# Fermi velocities of crystals with the rock-salt structure that contain carbon: calculated values

For 7 crystals with the rock-salt structure that contain carbon, the Fermi velocities were calculated with PBEsol using FLEUR, and the values are given below. The structures used here had been relaxed beforehand with r2SCAN. Unlike the other columns, the mean atomic mass follows directly from the formula.

```json
[
  {"crystal": "TiC", "mean atomic mass (u)": 29.9, "mean Fermi velocity (×10⁵ m/s)": 5.6},
  {"crystal": "VC", "mean atomic mass (u)": 31.5, "mean Fermi velocity (×10⁵ m/s)": 4.7},
  {"crystal": "GeC", "mean atomic mass (u)": 42.3, "mean Fermi velocity (×10⁵ m/s)": 7.0},
  {"crystal": "ZrC", "mean atomic mass (u)": 51.6, "mean Fermi velocity (×10⁵ m/s)": 5.6},
  {"crystal": "NbC", "mean atomic mass (u)": 52.5, "mean Fermi velocity (×10⁵ m/s)": 8.0},
  {"crystal": "InC", "mean atomic mass (u)": 63.4, "mean Fermi velocity (×10⁵ m/s)": 7.8},
  {"crystal": "TaC", "mean atomic mass (u)": 96.5, "mean Fermi velocity (×10⁵ m/s)": 9.5}
]
```

The highest Fermi velocity in the table is found for TaC (9.5 ×10⁵ m/s), the lowest for VC (4.7 ×10⁵ m/s). Crystals with a higher mean atomic mass tend to have a higher Fermi velocity as well. One exception is given by VC, whose mean atomic mass (31.5 u) is higher than that of TiC (29.9 u) while its Fermi velocity (4.7 ×10⁵ m/s) is lower than that of TiC (5.6 ×10⁵ m/s). The mean atomic mass of ZrC, 51.6 u, is close to that of NbC, 52.5 u. The Fermi velocity, however, is 5.6 ×10⁵ m/s for ZrC and 8.0 ×10⁵ m/s for NbC. The Fermi velocity is seen to rise at every step of the series VC 4.7 ×10⁵ m/s, NbC 8.0 ×10⁵ m/s, TaC 9.5 ×10⁵ m/s, in which a single element is replaced by the next one down its group.